**Table of minimum direct gap, surface energy and electron affinity: films with (010) faces that contain phosphorus**

Listed below are 14 films with (010) faces that contain phosphorus together with their minimum direct gap, surface energy and electron affinity. The values come from PBEsol calculations performed in VASP.

```
crystal,crystal structure,film,minimum direct gap (eV),surface energy (J/m²),electron affinity (eV)
BaPCl(010),Cc,4.7 Å,1.164,0.20,2.58
Al2GaInSb2P2(010),Cm,4.1 Å,1.612,0.44,3.75
In6Sb2AsP3(010),Cm,19.5 Å,0.330,0.46,4.36
AlIn2As2P(010),Imm2,18.7 Å,0.896,0.57,4.09
Al2Ga3AsP4(010),Cm,3.9 Å,2.023,0.71,3.83
AlInP2(010),Cm,10.0 Å,1.788,0.73,3.93
AlGa3As3P(010),Cm,6.0 Å,0.430,0.80,5.00
Al3SbAsP(010),Cm,6.1 Å,0.312,0.80,5.16
Al6As5P(010),Cm,18.0 Å,1.412,0.82,4.53
Ga5InP6(010),Cm,5.8 Å,0.567,0.89,5.12
Al3As2P(010),Cc,17.9 Å,1.316,0.90,4.56
Al2GaInP4(010),Cm,5.9 Å,0.501,0.92,5.04
Al3Ga2As2P3(010),Cm,5.9 Å,0.607,0.92,5.14
AlB3PN3(010),Cm,5.6 Å,1.666,1.09,3.73
```

Among the crystals listed, Al2Ga3AsP4(010) has the largest minimum direct gap, at 2.023 eV, while Al3SbAsP(010) has the smallest, at 0.312 eV. Crystals with a larger minimum direct gap tend to have a smaller electron affinity, although the trend is not without exceptions. A case that does not fit is the comparison of AlInP2(010) (minimum direct gap 1.788 eV, electron affinity 3.93 eV) with BaPCl(010) (minimum direct gap 1.164 eV, electron affinity 2.58 eV), where the larger minimum direct gap is accompanied by a larger electron affinity.